Films that contain boron: surface energy, mean nearest-neighbour distance, electron affinity and band gap

The table below lists surface energy, mean nearest-neighbour distance, electron affinity and band gap for 8 films that contain boron, all calculated with PBEsol in the unnamed code.

\begin{tabular}{lrrrrrr}
\hline
crystal & crystal structure & film & surface energy (J/m²) & mean nearest-neighbour distance (Å) & electron affinity (eV) & band gap (eV) \\
\hline
SrB2C2(100) & I4/mcm & 10.8 Å & 2.1 & 1.74 & 3.502 & 1.16 \\
AlBN2(11-20) & R3m & 8.5 Å & 1.3 & 1.59 & 2.645 & 2.41 \\
Sr2MgB2O6(100) & C2/m & 7.9 Å & 1.0 & 1.65 & 1.061 & 3.40 \\
In2BAs3(100) & Imm2 & 5.9 Å & 0.5 & 2.26 & 4.567 & 0.28 \\
Sr2MgB2S6(100) & C2/m & 4.8 Å & 0.5 & 2.08 & 2.419 & 1.95 \\
CuBSe2(110) & I-42d & 5.6 Å & 0.3 & 2.08 & 4.816 & 0.64 \\
InBP2(11-20) & R3m & 5.4 Å & 0.2 & 2.07 & 4.103 & 0.20 \\
B2PN(11-20) & P3m1 & 7.2 Å & 0.2 & 1.62 & 3.984 & 0.94 \\
\hline
\end{tabular}

Crystals with a larger band gap mostly have a smaller electron affinity, though not in every case. An exception shows up with CuBSe2(110), whose band gap of 0.64 eV is larger than that of InBP2(11-20) (0.20 eV). Its electron affinity, 4.816 eV, is nonetheless larger than the 4.103 eV of InBP2(11-20).